This log entry collects the band gaps of 8 crystals that contain chlorine, calculated at the G0W0@r2SCAN level in VASP. Structures were relaxed beforehand with PBEsol. Unlike the other columns, the mean atomic mass was not obtained from the calculations. It follows from the formula.

| crystal | band gap (eV) | mean atomic mass (u) |
|---|---|---|
| PbCl2 (Pnma) | 5.321 | 93 |
| Cs2PtCl6 (Fm-3m) | 4.551 | 75 |
| Na2AlH4ClO4 (P4/nmm) | 7.813 | 15 |
| Na2BH4ClO4 (P4/nmm) | 8.005 | 13 |
| TlCl (rock salt) | 3.738 | 120 |
| Na2InH4ClO4 (P4/nmm) | 6.245 | 22 |
| Na2GaH4ClO4 (P4/nmm) | 7.332 | 18 |
| Na2ScH4ClO4 (P4/nmm) | 7.188 | 16 |

On the whole, mean atomic mass and band gap move in opposite directions. Where the mean atomic mass is higher, the band gap is mostly smaller. Compared with Cs2PtCl6, PbCl2 has a higher mean atomic mass, 93 u against 75 u, and nevertheless a larger band gap, 5.321 eV against 4.551 eV. The series Na2BH4ClO4 8.005 eV, Na2AlH4ClO4 7.813 eV, Na2GaH4ClO4 7.332 eV, Na2InH4ClO4 6.245 eV changes one element down a group, and the band gap decreases at each step. Na2BH4ClO4 has the largest band gap of the set, 8.005 eV, while the smallest band gap is that of TlCl, 3.738 eV.